## Calculated band gap and ionisation energy of single layers

Calculations with LDA in VASP gave band gap and ionisation energy for 9 single layers. The results are listed below. Before these calculations, the structures had been relaxed with PBEsol.

```
crystal	band gap (eV)	ionisation energy (eV)
Sn2TeSe	0.50	4.2
WTeSe	1.41	5.1
GaTe	1.38	5.2
SnPHSe3	1.34	5.5
SnO	2.42	5.6
SnPHO3	3.97	6.3
SbCl3	2.72	7.3
AsCl3	2.92	7.4
BiCl3	3.29	7.9
```

Sorted by ionisation energy, the crystals show a mostly rising band gap. A crystal with a higher ionisation energy usually has a larger band gap. SnPHSe3 and WTeSe break the trend. The ionisation energy is higher for SnPHSe3 (5.5 eV) than for WTeSe (5.1 eV). The band gap is smaller for SnPHSe3 (1.34 eV) than for WTeSe (1.41 eV).